**The gap between filled and empty levels and maximum atomic spin moment of point defects in crystals that contain aluminium**

We calculated the gap between filled and empty levels and maximum atomic spin moment of 10 point defects in crystals that contain aluminium with RPBE, using VASP 6.6.1, and collect the results here. The structures used here come from an earlier relaxation with PBEsol.

\begin{tabular}{lrrrr}
\hline
crystal & crystal structure & defect & gap between filled and empty levels (eV) & max. spin moment of an atom (μB) \\
\hline
Mn4Al11 & P-1 & Fe-doped, cell of 30 atoms & 0.00 & 2.226 \\
NaAlSi2O6 & C2/c & Si vacancy, cell of 39 atoms & 0.07 & 0.966 \\
YScAl4N6 & Cm & Al vacancy (site 2 of 2), cell of 35 atoms & 0.31 & 0.453 \\
Al3NO3 & R-3m & N interstitial, cell of 29 atoms & 1.14 & 0.452 \\
Al3InO6 & R3 & In vacancy, cell of 39 atoms & 0.02 & 0.423 \\
LiAlO2 & R-3m & Al vacancy, cell of 63 atoms & 0.00 & 0.303 \\
ScAlO3 & R3 & Zr-doped, cell of 40 atoms & 0.00 & 0.283 \\
AlB3N4 & Amm2 & N vacancy (next to 4 B), cell of 47 atoms & 0.19 & 0.231 \\
Na3AlP2 & Ibam & Si-doped, cell of 24 atoms & 0.11 & 0.176 \\
Al2SeS & – & 4.17\% Cd, sheet & 0.47 & 0.087 \\
\hline
\end{tabular}

- For the Al vacancy in YScAl4N6 and the N interstitial in Al3NO3, the maximum atomic spin moment hardly differs (0.453 μB against 0.452 μB), whereas the gap between filled and empty levels does (0.31 eV against 1.14 eV).
- The maximum atomic spin moment and the gap between filled and empty levels do not show any clear connection across these crystals.
- Taking only the 3 crystals that contain nitrogen, the mean gap between filled and empty levels is 0.55 eV. The remaining crystals average 0.10 eV.